## Mean nearest-neighbour distance and surface energy of films that contain tantalum

Each row of the table is one of 8 films that contain tantalum, and the columns give the mean nearest-neighbour distance and surface energy. All values come from calculations with SevenNet-0+D3(BJ), run in SevenNet.

```
crystal,crystal structure,film,mean nearest-neighbour distance (Å),surface energy (J/m²)
LaTaSi2O8(100),I-4m2,6.9 Å,1.73,0.7
TaNO(001),P2_1/c,5.1 Å,1.92,1.7
Ta2O5(010),Cmmm,6.6 Å,1.94,0.8
LiTaO3(11-20),R3c,10.3 Å,1.90,1.5
YTaO4(010),P2/c,16.3 Å,1.98,1.0
TaAlO4(010),Pbcn,11.3 Å,1.84,1.5
ScTaO4(001),P2/c,5.1 Å,1.91,1.4
TaGaO4(010),P2/c,11.2 Å,1.91,1.5
```

The mean nearest-neighbour distance ranges from 1.73 Å for LaTaSi2O8(100) to 1.98 Å for YTaO4(010). Knowing the mean nearest-neighbour distance of a crystal in this set does not tell you much about its surface energy.